### Elastic constant C13, transverse speed of sound, elastic constant C44 and Young's modulus of crystals of four elements

The table lists the elastic constant C13, transverse speed of sound, elastic constant C44 and Young's modulus of 13 crystals of four elements. All values were calculated with SevenNet-0 in SevenNet.

```
crystal     structure  C13 (GPa)  transverse speed of sound (km/s)  C44 (GPa)  Young's modulus (GPa)
Cd3TeSeS         P3m1      30.61                             1.499      10.20                     32
In4Sb2AsP         R3m      29.88                             1.541      11.33                     34
ZnInNiSn         P3m1      60.93                             1.544      22.56                     50
ScRuBi2O6          R3      61.24                             2.080      43.06                     94
Al4AgRhRu2       R-3m     144.91                             2.336      41.98                    117
Sr2ZrRuO6      P4/mmm      90.65                             3.457      54.55                    177
CaLaAlO4         I4mm     113.82                             3.827      87.79                    195
Al2InB3N6        P3m1     102.87                             4.195      71.67                    205
ScTiAl2O6          R3     115.75                             4.466      81.66                    211
Ba2TiTaO6      P4/mmm      96.54                             3.413      85.28                    214
Al2Ga3InN6       P3m1     103.07                             3.980      75.04                    218
ZrTiCrN3         I4mm     187.15                             3.743      63.11                    234
LaTiAl2O6      P4/mmm     144.46                             4.057      74.18                    237
```

In most cases, a higher Young's modulus goes with a higher transverse speed of sound. There may be exceptions. ZrTiCrN3 and Al2InB3N6 go against this trend. The Young's modulus of ZrTiCrN3 is higher (234 GPa against 205 GPa). But its transverse speed of sound is lower (3.743 km/s against 4.195 km/s). We split the table into two groups. The 4 crystals that contain titanium have a mean Young's modulus of 224 GPa. The others average 125 GPa. The highest Young's modulus belongs to LaTiAl2O6, with 237 GPa. The lowest Young's modulus belongs to Cd3TeSeS, with 32 GPa.